The table summarizes PBEsol results from VASP 6.6.1 for the surface energy and band gap of 12 films with (11-20) faces.

```
crystal	crystal structure	film	surface energy (J/m²)	band gap (eV)
Zn2BeSeS2(11-20)	P3m1	3.7 Å	0.3	3.224
Li2TaNbO6(11-20)	R-3	10.3 Å	1.1	3.127
Zn3Cd2SeS4(11-20)	R3m	7.9 Å	0.4	1.897
ZnCdTeSe(11-20)	R3m	6.5 Å	0.4	1.541
Al3In2Sb5(11-20)	R3m	8.9 Å	0.5	0.708
AlBAs2(11-20)	R3m	5.5 Å	0.6	0.391
Y2SeC(11-20)	R-3m	5.6 Å	1.7	0.000
ZrV2CN2(11-20)	P3m1	6.1 Å	2.4	0.000
GaSbP6(11-20)	R3m	10.9 Å	0.5	0.000
NbVN2(11-20)	P3m1	9.2 Å	1.7	0.000
Ag(11-20)	hcp	5.7 Å	1.2	0.000
AlCo2(11-20)	P-3m1	7.9 Å	2.4	0.000
```

The mean surface energy is 0.4 J/m² among the 3 crystals that contain zinc and 1.3 J/m² among the rest. Looking down the table, the crystals with a larger band gap mostly show a lower surface energy. Not every crystal follows this pattern. Compare Li2TaNbO6(11-20) and Al3In2Sb5(11-20), whose band gap values are 3.127 eV and 0.708 eV, respectively. Although the band gap of Li2TaNbO6(11-20) is larger, its surface energy (1.1 J/m²) is higher than that of Al3In2Sb5(11-20) (0.5 J/m²).